Crystals that contain lithium: computed mean nearest-neighbour distance, formation energy and density

Below you will find mean nearest-neighbour distance, formation energy and density of 8 crystals that contain lithium. The numbers come from r2SCAN calculations run in the unnamed code. Unlike the other columns, mean atomic mass follows from the chemical formula alone.

| crystal | mean nearest-neighbour distance (Å) | mean atomic mass (u) | formation energy (eV/atom) | density (g/cm³) |
|---|---|---|---|---|
| LiH2ClO (Cmcm) | 1.4313 | 12.1 | -1.476 | 1.8 |
| LiO (P4_2/mmc) | 1.8987 | 11.5 | -1.152 | 1.8 |
| NaLi2Rh3O6 (C2/m) | 2.0835 | 36.8 | -1.386 | 6.2 |
| Li5MoAs2N (P4/mmm) | 2.2248 | 32.7 | -0.544 | 4.0 |
| LiGaTe2 (R3m) | 2.5954 | 83.0 | -0.645 | 4.6 |
| LiAl3Ag2Te6 (P31m) | 2.7618 | 89.1 | -0.433 | 5.5 |
| LiSc2Co (Heusler) | 2.7773 | 38.9 | -0.084 | 3.9 |
| LiSbSe2 (Cmme) | 2.8067 | 71.7 | -0.693 | 5.1 |

The formation energy is highest for LiSc2Co, at -0.084 eV/atom, and lowest for LiH2ClO, at -1.476 eV/atom. In most cases a larger mean nearest-neighbour distance goes along with a higher formation energy.

The trend breaks for LiSbSe2 and Li5MoAs2N. With 2.8067 Å against 2.2248 Å, the mean nearest-neighbour distance of LiSbSe2 is larger, while its formation energy of -0.693 eV/atom is lower than the -0.544 eV/atom of Li5MoAs2N. If we split the table, the 3 crystals that contain oxygen come to -1.338 eV/atom on average for formation energy, and the remaining ones to -0.480 eV/atom. For LiSc2Co and LiSbSe2 the mean nearest-neighbour distance is almost equal (2.7773 Å vs. 2.8067 Å), whereas the formation energy is clearly different (-0.084 eV/atom vs. -0.693 eV/atom).